Take 7 crystals of space group P3m1 that contain nitrogen. Their formation energy, elastic constant C11, volume per atom and elastic constant C13, as listed below, were obtained from SevenNet-l3i5 calculations in SevenNet 0.13.0.

| crystal | formation energy (eV/atom) | C11 (GPa) | volume per atom (Å³) | C13 (GPa) |
|---|---|---|---|---|
| Nb3VCN3 | -0.7894 | 528.27 | 10.686 | 157.0 |
| Ti2NbCN2 | -1.3071 | 461.80 | 10.270 | 197.2 |
| ScAlN2 | -1.4681 | 260.09 | 12.581 | 113.1 |
| ScGaN2 | -1.0342 | 243.03 | 13.212 | 114.1 |
| CdSiN2 | -0.1244 | 198.62 | 12.337 | 93.6 |
| ScBN2 | -0.8102 | 182.83 | 10.101 | 109.2 |
| EuSiN2 | -0.6810 | 143.64 | 14.054 | 33.8 |

Now compare the elastic constant C13 with the elastic constant C11. Crystals whose elastic constant C13 is higher mostly have a higher elastic constant C11 too. This is a tendency, not a strict rule. Ti2NbCN2 and Nb3VCN3 break the pattern. The elastic constant C13 of Ti2NbCN2 is higher: 197.2 GPa against 157.0 GPa. But its elastic constant C11 is lower: 461.80 GPa against 528.27 GPa. Nb3VCN3 has the highest elastic constant C11 here, 528.27 GPa. EuSiN2 has the lowest, 143.64 GPa. Go down a group with one element: ScBN2 182.83 GPa, ScAlN2 260.09 GPa, ScGaN2 243.03 GPa. The elastic constant C11 does not follow one direction along the way.